Density and volume per atom of crystals that contain platinum

The table lists 20 crystals that contain platinum together with their density and volume per atom, as calculated with PET-OMat-S+D3(BJ) in UPET. Unlike the other columns, the mean atomic mass comes straight from the formula rather than from the calculations.

| crystal | structure | mean atomic mass (u) | density (g/cm³) | volume per atom (Å³) |
|---|---|---|---|---|
| HfPtGe | half-Heusler | 148.73 | 12.92 | 19.114 |
| Rb2PtTe2 | Immm | 124.24 | 6.05 | 34.123 |
| TiPtSn | half-Heusler | 120.55 | 10.26 | 19.511 |
| HfPt2Se5S | Cm | 110.62 | 8.60 | 21.370 |
| ZrPtSi | Pnma | 104.80 | 10.88 | 15.999 |
| PtSn2Se6 | P-3m1 | 100.70 | 7.19 | 23.265 |
| ZrPtSe4 | P2/m | 100.36 | 7.38 | 22.572 |
| TiPtSnSe6 | Cm | 92.83 | 6.99 | 22.066 |
| PtSn2Se4S2 | Cm | 90.28 | 6.65 | 22.551 |
| PtS2 | CdI2 type | 86.40 | 8.32 | 17.249 |
| PtSO | R3m | 81.05 | 8.12 | 16.568 |
| PtO2 | P6_3mc | 75.69 | 10.50 | 11.968 |
| PtSn2S6 | P-3m1 | 69.43 | 5.58 | 20.669 |
| Rb4PdPtC4 | C2/m | 69.14 | 4.39 | 26.127 |
| ZrPtS4 | C2/m | 69.09 | 5.70 | 20.143 |
| Ti2NiPtSi2 | Pmc2_1 | 67.61 | 8.28 | 13.560 |
| Zr2PtS6 | P-31m | 63.32 | 5.03 | 20.913 |
| Zr4HfPtS12 | C2/m | 62.40 | 4.87 | 21.274 |
| K4NiPtH4 | P4/mmm | 41.42 | 3.60 | 19.111 |
| Na2PtH6 | Fm-3m | 27.46 | 4.54 | 10.053 |

HfPtGe comes out on top for density with 12.92 g/cm³, while K4NiPtH4 sits at the bottom with 3.60 g/cm³. Where the density is higher, the mean atomic mass is usually higher too. PtO2 and Rb2PtTe2 go against this. The density of PtO2 is higher (10.50 g/cm³ versus 6.05 g/cm³), but its mean atomic mass, 75.69 u, is lower than the 124.24 u of Rb2PtTe2. Why is Rb2PtTe2 less dense than PtO2 when its atoms are heavier? They are spread out more, at 34.123 Å³ per atom compared with 11.968 Å³. Density is mean atomic mass over volume per atom, so the larger volume settles it. PtSn2Se4S2 and Ti2NiPtSi2 break the tendency too, since Ti2NiPtSi2 reaches the higher density (8.28 g/cm³ against 6.65 g/cm³) but ends up with the lower mean atomic mass (67.61 u against 90.28 u). PtSn2Se4S2 ends up less dense than Ti2NiPtSi2 despite its heavier atoms, because its volume per atom is 22.551 Å³ while that of Ti2NiPtSi2 is 13.560 Å³. The extra room per atom is enough to account for it.